# Crystals that contain nitrogen: maximum atomic spin moments

Using revPBE in FLEUR, maximum atomic spin moments were calculated for 10 crystals that contain nitrogen, and the table gives the results. All structures come from an earlier relaxation with PBEsol, a different method. The mean atomic mass needs no calculation of the crystal, since the formula fixes it.

| crystal | mean atomic mass (u) | max. spin moment of an atom (μB) |
|---|---|---|
| TiCrCN (Cm) | 31 | 1.732 |
| CrN (I4/mmm) | 33 | 2.131 |
| Mn3AlN (Pm-3m) | 41 | 0.916 |
| ZrVN2 (P4/mmm) | 43 | 1.043 |
| ZrCrN2 (P4/mmm) | 43 | 2.639 |
| Fe4N (Pm-3m) | 47 | 2.867 |
| Mn3NiN (Pm-3m) | 48 | 2.099 |
| VFeCo2N (Pmmm) | 48 | 1.791 |
| Mn3GaN (Pm-3m) | 50 | 0.956 |
| Mn3InN (Pm-3m) | 59 | 1.089 |

Here, knowing the mean atomic mass of a crystal says little about its maximum atomic spin moment. Replacing one element by the next heavier member of its group, as in Mn3AlN 0.916 μB, Mn3GaN 0.956 μB, Mn3InN 1.089 μB, raises the maximum atomic spin moment at every step.